For 8 crystals of space group Cmmm, the density, degree of spin polarisation near the Fermi level, density of states near the Fermi level and maximum atomic spin moment were determined by calculation. The method was LDA and the code was VASP 6.6.1.

| crystal | density (g/cm³) | degree of spin polarisation (%) | DOS within 0.2 eV of the Fermi level (states/eV per atom) | max. spin moment of an atom (μB) |
|---|---|---|---|---|
| Mn2FePd3 | 10.2 | 12.3 | 1.1 | 3.25 |
| ZnCuF4 | 5.2 | 99.9 | 0.4 | 0.72 |
| FeRh | 10.6 | 19.0 | 1.4 | 2.52 |
| VMnS4 | 4.2 | 13.9 | 0.8 | 1.24 |
| CoCu | 9.6 | 63.7 | 1.1 | 1.38 |
| FeRu | 10.6 | 10.4 | 1.4 | 2.27 |
| FeCo | 9.1 | 46.3 | 1.2 | 2.33 |
| Fe3Co | 9.0 | 7.0 | 1.4 | 2.12 |

In broad terms, the density tends to be higher where the maximum atomic spin moment is larger. One exception is Mn2FePd3 relative to FeRu. The maximum atomic spin moment is 3.25 μB for Mn2FePd3 and 2.27 μB for FeRu, but the density of Mn2FePd3, 10.2 g/cm³, is lower than the 10.6 g/cm³ of FeRu. Averaged over the 5 crystals that contain iron, the density is 9.9 g/cm³. For the other crystals the mean is 6.3 g/cm³.